r2SCAN calculations in the unnamed plane-wave code supplied the Young's modulus, elastic constant C13, longitudinal speed of sound and Poisson's ratio of the 6 crystals that contain oxygen in the following table.

| crystal | structure | Young's modulus (GPa) | C13 (GPa) | longitudinal speed of sound (km/s) | Poisson's ratio |
|---|---|---|---|---|---|
| CdO | wurtzite | 44 | 93.98 | 4.29 | 0.4272 |
| CdBiO3 | R3 | 104 | 77.81 | 4.44 | 0.3513 |
| Cd2BiSbO6 | R3 | 116 | 80.13 | 4.80 | 0.3457 |
| ZnO | wurtzite | 115 | 113.23 | 6.00 | 0.3721 |
| Y2CuO4 | I4/mmm | 178 | 56.98 | 6.52 | 0.3152 |
| SrTiO3 | R3m | 194 | 70.45 | 7.06 | 0.2890 |

Of the crystals in the table, ZnO has the highest elastic constant C13, at 113.23 GPa, and Y2CuO4 the lowest, at 56.98 GPa. On the whole, the Poisson's ratio is higher where the elastic constant C13 is higher. A departure from this is found for Cd2BiSbO6 and CdBiO3. Although the elastic constant C13 of Cd2BiSbO6 is higher (80.13 GPa versus 77.81 GPa), its Poisson's ratio is lower (0.3457 versus 0.3513).